### Calculated lattice parameter a, elastic constant C44, Poisson's ratio and Young's modulus of crystals with the cubic Laves structure

Here we summarize CHGNet 0.3.0 calculations in the chgnet package of the lattice parameter a, elastic constant C44, Poisson's ratio and Young's modulus for 6 crystals with the cubic Laves structure.

| crystal | a (Å) | C44 (GPa) | Poisson's ratio | Young's modulus (GPa) |
|---|---|---|---|---|
| LaAl2 | 8.141 | 10 | 0.41 | 33.35 |
| DyAl2 | 7.866 | 11 | 0.43 | 33.37 |
| ScAl2 | 7.574 | 15 | 0.42 | 34.65 |
| HfZn2 | 7.358 | 21 | 0.40 | 53.44 |
| HfCd2 | 7.973 | 32 | 0.40 | 81.83 |
| HfCo2 | 6.867 | 33 | 0.41 | 94.52 |

In this table, LaAl2 has the largest lattice parameter a, at 8.141 Å, and HfCo2 the smallest, at 6.867 Å. As a rule, the lattice parameter a is smaller where the elastic constant C44 is higher, with some exceptions. One exception is HfCd2, with an elastic constant C44 of 32 GPa and a lattice parameter a of 7.973 Å, compared with ScAl2, with an elastic constant C44 of 15 GPa and a lattice parameter a of 7.574 Å. Its elastic constant C44 is higher, but its lattice parameter a is larger. The mean lattice parameter a is 7.860 Å for the 3 crystals that contain aluminium and 7.399 Å for all others.